Table of surface energy, work function and mean nearest-neighbour distance: films with (100) faces

We ran PBE calculations in the unnamed plane-wave code for 8 films with (100) faces, and the table shows the resulting surface energy, work function and mean nearest-neighbour distance.

| crystal | crystal structure | film | surface energy (J/m²) | work function (eV) | mean nearest-neighbour distance (Å) |
|---|---|---|---|---|---|
| YSc4N5(100) | C2/m | 4.7 Å | 3.029 | 3.807 | 2.0310 |
| VAl3(100) | I4/mmm | 9.4 Å | 1.896 | 4.403 | 2.6559 |
| NiRuGe2(100) | P2_1 | 14.3 Å | 1.399 | 4.411 | 2.4368 |
| GdPd2P2(100) | I4/mmm | 8.2 Å | 1.129 | 3.979 | 2.4515 |
| YTaGa6(100) | I4mm | 6.0 Å | 1.115 | 4.140 | 2.8001 |
| LaAl3Ag(100) | I4mm | 13.1 Å | 1.097 | 3.928 | 2.7406 |
| Li2Mg(100) | Cmcm | 9.8 Å | 0.587 | 3.501 | 2.8591 |
| Ag3Sb(100) | Pmmn | 9.8 Å | 0.472 | 4.360 | 2.9432 |

On the whole, mean nearest-neighbour distance and surface energy move in opposite directions here: a larger mean nearest-neighbour distance usually comes with a lower surface energy. One exception is VAl3(100). Its mean nearest-neighbour distance is larger than that of NiRuGe2(100) (2.6559 Å against 2.4368 Å), yet its surface energy is higher (1.896 J/m² against 1.399 J/m²). If you sort by surface energy, YSc4N5(100) comes out on top with 3.029 J/m², while Ag3Sb(100) sits at the bottom with 0.472 J/m².